### Minimum direct gap, density and volume per atom of crystals that contain magnesium

The minimum direct gap, density and volume per atom of 10 crystals that contain magnesium were computed with PBEsol in VASP. The table collects the results. The column for mean atomic mass is derived from the formula alone.

| crystal | structure | minimum direct gap (eV) | density (g/cm³) | mean atomic mass (u) | volume per atom (Å³) |
|---|---|---|---|---|---|
| Li6MgCl8 | Fm-3m | 6.05 | 2.2 | 23.3 | 17.513 |
| Mg2SiO4 | Imma | 4.60 | 3.5 | 20.1 | 9.658 |
| MgBrF | P6_3/mmc | 3.85 | 3.0 | 41.1 | 22.973 |
| Mg3Al2S6 | R3 | 2.95 | 2.1 | 29.0 | 22.704 |
| MgO2 | R-3m | 2.39 | 3.1 | 18.8 | 9.986 |
| Mg2CdSnO4 | I4mm | 1.87 | 5.6 | 43.0 | 12.661 |
| Mg5CdO6 | P-6m2 | 1.74 | 3.8 | 27.5 | 11.987 |
| Mg2Zn2Te3Se | Fmm2 | 1.44 | 4.6 | 80.1 | 28.897 |
| MgZn3O4 | I-42m | 1.26 | 5.0 | 35.6 | 11.842 |
| MgZnSn2O6 | Pm | 0.36 | 6.0 | 42.3 | 11.806 |

- The minimum direct gap ranges from 0.36 eV for MgZnSn2O6 to 6.05 eV for Li6MgCl8.
- There is a tendency for the minimum direct gap to decrease as the density increases.
- An exception is Mg2SiO4. Its density is higher than that of Mg3Al2S6 (3.5 g/cm³ against 2.1 g/cm³), but its minimum direct gap is larger: 4.60 eV against 2.95 eV.

Some of these crystals exist only on paper. The calculations do not show whether all of them can be made.